## Results for crystals of space group P-6m2: minimum optical phonon frequency, maximum zone-centre phonon frequency without LO shift and volume per atom

This table holds calculated minimum optical phonon frequency, maximum zone-centre phonon frequency without LO shift and volume per atom for 7 crystals of space group P-6m2. The calculations used PET-OMAD-S and were run in UPET 0.3.1.

| crystal | min. optical phonon at Γ (cm⁻¹) | max. phonon at Γ, no LO shift (cm⁻¹) | volume per atom (Å³) |
|---|---|---|---|
| HfTaN2 | 112.27 | 647.90 | 10.85 |
| HfNbN2 | 137.20 | 621.19 | 10.88 |
| ZrGeN2 | -127.39 | 519.64 | 12.24 |
| HfVN2 | 168.75 | 676.43 | 9.83 |
| BaAlSi | 98.31 | 403.77 | 26.87 |
| Sc2CuSiN4 | 118.07 | 641.72 | 11.41 |
| Na3LiS4 | -41.38 | 459.05 | 20.52 |

Where the minimum optical phonon frequency is higher, the volume per atom is mostly smaller. The tendency does not hold for BaAlSi and ZrGeN2. Here BaAlSi has the higher minimum optical phonon frequency, 98.31 cm⁻¹ against -127.39 cm⁻¹, but a larger volume per atom, 26.87 Å³ against 12.24 Å³. Mean minimum optical phonon frequency: 139.41 cm⁻¹ for the 3 crystals that contain hafnium, 11.90 cm⁻¹ for the rest. For HfVN2 the minimum optical phonon frequency is 168.75 cm⁻¹, the highest value here. For ZrGeN2 it is -127.39 cm⁻¹, the lowest value.

Imaginary phonon frequencies are given as negative numbers in this table. Where one appears, the structure is not stable in this form.